## Minimum direct gaps for crystals of space group Cmcm that contain oxygen

We calculated the minimum direct gaps of 8 crystals of space group Cmcm that contain oxygen with HSE06@PBE, using GPAW. The values are collected below. Before these calculations, all structures had been relaxed with PBE. The column for mean atomic mass is taken from the formula of each crystal rather than calculated.

| crystal | minimum direct gap (eV) | mean atomic mass (u) |
|---|---|---|
| KTaO3 | 5.87 | 54 |
| SrHfO3 | 5.74 | 63 |
| NaTaO3 | 5.68 | 50 |
| LiTaO3 | 5.61 | 47 |
| LiNbO3 | 5.37 | 30 |
| KAuO2 | 3.65 | 67 |
| ZnSn2O5 | 2.71 | 48 |
| SrHgTeO | 0.73 | 108 |

At the two ends of the minimum direct gap range are KTaO3, with 5.87 eV, and SrHgTeO, with 0.73 eV. In this set, the minimum direct gap does not follow the mean atomic mass in any clear way. The mean minimum direct gap is 5.72 eV for the 3 crystals that contain tantalum and 3.64 eV for all others.